## Calculated volume per atom and density of states near the Fermi level for crystals of space group Cm

The table below lists the volume per atom and density of states near the Fermi level of 9 crystals of space group Cm, which I calculated with PBE in VASP.

```
crystal    volume per atom (Å³)  DOS within 0.2 eV of the Fermi level (states/eV per atom)
Co4NiRh                   11.54                                                       1.01
MnCoPd2                   14.09                                                       0.76
NiCu4Ag                   12.75                                                       0.42
ZrTaNb2N4                 11.31                                                       0.37
GePb3C6                   17.79                                                       0.28
Si2SnPb5                  36.05                                                       0.25
W3Si4Ge2                  14.25                                                       0.15
MnZnCd2O4                 14.83                                                       0.12
AlGa3Bi3P                 29.87                                                       0.09
```

The smallest volume per atom belonged to ZrTaNb2N4 (11.31 Å³) and the largest volume per atom to Si2SnPb5 (36.05 Å³). Crystals with a higher density of states near the Fermi level mostly had a smaller volume per atom. MnCoPd2 and ZrTaNb2N4 did not fit this. The density of states near the Fermi level of MnCoPd2 was higher (0.76 states/eV per atom against 0.37 states/eV per atom), but its volume per atom was larger, 14.09 Å³ against 11.31 Å³.